**Mean nearest-neighbour distance and lattice parameter b across crystals of space group Pm that contain tin**

This covers 9 crystals of space group Pm that contain tin. For each one the table gives mean nearest-neighbour distance and lattice parameter b, calculated with r2SCAN+D3(BJ) in VASP 6.6.1.

```
crystal        mean nearest-neighbour distance (Å)  b (Å)
CuAg2Sn                                       2.77   4.58
Ge5Sn3                                        2.54   4.24
Sn4Te3SeS4                                    2.56   4.10
CuSn5O6                                       2.10   3.92
Hf2Sn2TeSe4S3                                 2.61   3.72
ZrHfSn2S8                                     2.54   3.65
HfTiSn2Se3S5                                  2.54   3.64
Ti2Sn2Se3S5                                   2.50   3.58
ZnSnO2                                        2.05   3.36
```

There is a rough trend. A larger mean nearest-neighbour distance mostly comes with a larger lattice parameter b. The trend breaks for Hf2Sn2TeSe4S3 and Ge5Sn3. Their mean nearest-neighbour distances are 2.61 Å and 2.54 Å, their lattice parameters b 3.72 Å and 4.24 Å. So Hf2Sn2TeSe4S3 has the larger mean nearest-neighbour distance but a smaller lattice parameter b. Likewise for HfTiSn2Se3S5 and CuSn5O6. For HfTiSn2Se3S5 the mean nearest-neighbour distance is 2.54 Å, for CuSn5O6 it is 2.10 Å. So HfTiSn2Se3S5 has the larger mean nearest-neighbour distance. But the lattice parameter b of HfTiSn2Se3S5 (3.64 Å) is smaller than that of CuSn5O6 (3.92 Å).